Density, volume per atom and density of states near the Fermi level of crystals of three elements

The density, volume per atom and density of states near the Fermi level given here for 18 crystals of three elements are calculated values (PBE, VASP). Values of the mean atomic mass were obtained from the formula, not from the calculations.

| crystal | structure | mean atomic mass (u) | density (g/cm³) | volume per atom (Å³) | DOS within 0.2 eV of the Fermi level (states/eV per atom) |
|---|---|---|---|---|---|
| NiPtRu2 | P-6m2 | 114 | 13.86 | 13.653 | 1.34 |
| Zr2HfGa | Heusler | 108 | 8.70 | 20.541 | 1.31 |
| In3NiCu | P3m1 | 93 | 8.14 | 19.041 | 0.27 |
| TiAlIr | P3m1 | 89 | 9.60 | 15.393 | 1.05 |
| InCd2N | Cmcm | 88 | 7.06 | 20.791 | 0.27 |
| TiMnRh2 | Heusler | 77 | 8.83 | 14.502 | 0.33 |
| WCO | C2/m | 71 | 12.18 | 9.629 | 0.38 |
| TaCrN2 | P-3m1 | 65 | 11.09 | 9.771 | 0.60 |
| Li2InAg | F-43m | 59 | 5.47 | 17.960 | 0.33 |
| Al3Ni3Ru2 | Pmm2 | 57 | 7.52 | 12.677 | 0.92 |
| MnFe3Ni4 | I4/mmm | 57 | 8.27 | 11.483 | 0.92 |
| Nb2SiC | R-3m | 56 | 6.58 | 14.262 | 0.69 |
| Nb2CN | C2/m | 53 | 7.95 | 11.061 | 0.36 |
| Al3Ni5Ge2 | P4/mmm | 52 | 6.92 | 12.478 | 0.43 |
| VCdN2 | R-3m | 48 | 7.10 | 11.186 | 0.44 |
| AuB3P3 | Pm | 46 | 4.61 | 16.584 | 0.16 |
| LiNi3C | Pm-3m | 39 | 6.11 | 10.605 | 0.86 |
| Li2BC2 | I4/mmm | 10 | 1.65 | 9.830 | 0.29 |

In general, the density is higher where the mean atomic mass is higher. Although the mean atomic mass of In3NiCu (93 u) is higher than that of TaCrN2 (65 u), the density of In3NiCu (8.14 g/cm³) is lower than that of TaCrN2 (11.09 g/cm³). In3NiCu is the less dense of the two although its atoms are heavier, because its volume per atom is larger (19.041 Å³ against 9.771 Å³ for TaCrN2). A mean density of 4.41 g/cm³ is found for the 3 crystals that contain lithium, and one of 8.56 g/cm³ for the rest. The density ranges from 1.65 g/cm³ for Li2BC2 to 13.86 g/cm³ for NiPtRu2.